Crystals of space group P4mm: calculated bulk modulus, lattice parameter a and elastic constant C13

For this exercise we took 7 crystals of space group P4mm and calculated their bulk modulus, lattice parameter a and elastic constant C13 with PBE+D3(BJ), using VASP 6.6.1. The results are in the table.

| crystal | bulk modulus (GPa) | a (Å) | C13 (GPa) |
|---|---|---|---|
| Ca2H2BrCl | 37.13 | 3.81 | 29 |
| LuScBr2O2 | 42.22 | 3.67 | 15 |
| MgPbO2 | 37.57 | 4.00 | 17 |
| Cu2ICl | 25.09 | 3.91 | 18 |
| Bi2IBrO2 | 37.44 | 3.97 | 20 |
| LuScI2O2 | 40.69 | 3.77 | 12 |
| TlSbO2 | 39.81 | 3.80 | 18 |

The elastic constant C13 was highest for Ca2H2BrCl at 29 GPa and lowest for LuScI2O2 at 12 GPa. The bulk modulus and the elastic constant C13 tended to move in opposite directions. Crystals whose bulk modulus was higher mostly had an elastic constant C13 that was lower. Not all crystals followed this. Compared with Cu2ICl, Bi2IBrO2 had a higher bulk modulus, 37.44 GPa against 25.09 GPa, and still a higher elastic constant C13, 20 GPa against 18 GPa. The mean elastic constant C13 was 21 GPa for the 3 crystals that contain bromine and 16 GPa for all the others.